For 6 crystals of space group P-6m2, the table gives maximum atomic spin moment, density of states near the Fermi level and degree of spin polarisation near the Fermi level. The values come from vdW-DF-C09 calculations that I run in SIESTA. The geometries are those relaxed with PBEsol, a separate step with another method. No calculation goes into the mean atomic mass. The formula fixes it.

| crystal | mean atomic mass (u) | max. spin moment of an atom (μB) | DOS within 0.2 eV of the Fermi level (states/eV per atom) | degree of spin polarisation (%) |
|---|---|---|---|---|
| NiAgIr6 | 165 | 0.247 | 1.915 | 4.1 |
| Fe6NiAg | 63 | 1.740 | 1.497 | 19.9 |
| NiAgRh6 | 98 | 0.828 | 1.758 | 21.0 |
| VPd4Ge | 92 | 1.612 | 0.956 | 39.3 |
| CoCu2Ag | 73 | 1.585 | 0.701 | 52.4 |
| Co6NiAg | 65 | 1.653 | 0.846 | 64.7 |

As a rule, though not a strict one, a crystal with a higher degree of spin polarisation near the Fermi level has a lower density of states near the Fermi level. Against this tendency, NiAgRh6 has a higher degree of spin polarisation near the Fermi level than Fe6NiAg (21.0 % against 19.9 %) and yet a higher density of states near the Fermi level (1.758 states/eV per atom against 1.497 states/eV per atom). CoCu2Ag has the lowest density of states near the Fermi level, 0.701 states/eV per atom, and NiAgIr6 the highest, 1.915 states/eV per atom.